This table holds 7 point defects in crystals that contain niobium. The defect formation energy and maximum atomic spin moment shown for each were calculated with PBEsol in GPAW 26.7.0.

| crystal | crystal structure | defect | defect formation energy (eV) | max. spin moment of an atom (μB) |
|---|---|---|---|---|
| LaYNb2O8 | C2 | Nb vacancy (site 2 of 2), cell of 23 atoms | 12.80 | 0.267 |
| Y2TaNbO8 | P2 | Y vacancy (site 1 of 2), cell of 23 atoms | 14.94 | 0.332 |
| LaNbO4 | I4_1/a | Nb interstitial, cell of 25 atoms | 2.64 | 0.340 |
| Nb2O5 | – | Nb vacancy (5-fold site), sheet, cell of 27 atoms | 4.72 | 0.423 |
| NbV3O8 | Cmmm | V vacancy (site 2 of 2), cell of 23 atoms | 4.61 | 0.693 |
| TaNbCo4 | F-43m | Co-on-Nb antisite, cell of 24 atoms | 0.69 | 1.153 |
| NbFeO4 | P2/c | Fe vacancy, cell of 23 atoms | 3.95 | 3.860 |

No crystal in the table has a defect formation energy above that of the Y vacancy in Y2TaNbO8 (14.94 eV) or below that of the Co-on-Nb antisite in TaNbCo4 (0.69 eV). In most cases, the crystals whose defect formation energy is higher are those whose maximum atomic spin moment is smaller. There are exceptions, such as the V vacancy in NbV3O8 and the Nb interstitial in LaNbO4: the V vacancy in NbV3O8 has the higher defect formation energy (4.61 eV against 2.64 eV), yet its maximum atomic spin moment is larger (0.693 μB against 0.340 μB). The defects are neutral, and their energies are given for atoms exchanged with the pure elements.